For 16 crystals of space group P3m1 we calculated density of states near the Fermi level, density and mean nearest-neighbour distance with PBEsol, using VASP, and collected the results in the table. The column for mean atomic mass is taken from the formula, not from the calculations.

```
crystal	mean atomic mass (u)	DOS within 0.2 eV of the Fermi level (states/eV per atom)	density (g/cm³)	mean nearest-neighbour distance (Å)
Nb2Mo2CN3	54.0	0.4	8.6	2.170
IrPbAsP	126.3	0.5	8.8	2.416
Nb3RuN4	54.5	0.4	8.6	2.130
Ga2InSb2As	95.5	0.1	5.5	2.589
Cu3SnO4	46.7	0.9	6.2	1.973
Ga3As2N	62.2	0.1	5.5	2.202
InNiPdSn	99.7	0.5	8.4	2.566
Co2NiIr	92.2	1.3	13.2	2.457
SiGeSn2	84.5	0.1	5.1	2.564
TaCrRu2N4	61.4	0.8	10.4	2.057
HfTaVN3	75.4	0.6	12.4	2.145
NbCr2MoN4	43.6	0.5	8.0	2.072
Hf2WSiC4	77.1	0.5	9.5	1.999
AlGa3Sb2P2	67.7	0.1	4.6	2.456
Co2NiMo2Si4	53.4	0.5	6.6	2.313
WMo	139.9	0.8	14.6	2.691
```

Crystals with a larger mean nearest-neighbour distance mostly have a higher mean atomic mass as well. Compare Co2NiMo2Si4 with Hf2WSiC4. With 2.313 Å, Co2NiMo2Si4 has a larger mean nearest-neighbour distance than Hf2WSiC4 (1.999 Å), and still its mean atomic mass of 53.4 u is lower than that of Hf2WSiC4, which is 77.1 u.